PBE calculations in Quantum ESPRESSO 7.5 gave the net spin moment per atom and work function listed here for 10 films with (001) faces. Before these calculations, the structures had been relaxed with PBEsol.

\begin{tabular}{lrrrr}
\hline
crystal & crystal structure & film & net moment per atom (μB) & work function (eV) \\
\hline
Fe(001) & fcc & 10.2 Å & 1.82 & 4.83 \\
Co2Rh(001) & – & 12 Å, Co at the surface & 1.38 & 4.42 \\
CrFe2(001) & Fmmm & 17.8 Å & 1.30 & 4.72 \\
CoAg(001) & – & 8 Å, Co at the surface & 0.96 & 4.43 \\
MnAlGe(001) & – & 12 Å, Al at the surface & 0.72 & 4.59 \\
Ni(001) & fcc & 13.9 Å & 0.65 & 4.93 \\
NiO(001) & rock salt & 6.1 Å & 0.53 & 4.15 \\
Ni3Pd2(001) & – & 9 Å, Pd at the surface & 0.48 & 5.07 \\
NiCu(001) & P4/nmm & 21.1 Å & 0.21 & 4.64 \\
Sr2VO4(001) & I4/mmm & 18.8 Å & 0.11 & 1.80 \\
\hline
\end{tabular}

In this set, net spin moment per atom and work function appeared unrelated. The 4 crystals that contain nickel had a mean net spin moment per atom of 0.47 μB, the others one of 1.05 μB. Of the crystals listed, Fe(001) had the largest net spin moment per atom, 1.82 μB, and Sr2VO4(001) the smallest net spin moment per atom, 0.11 μB.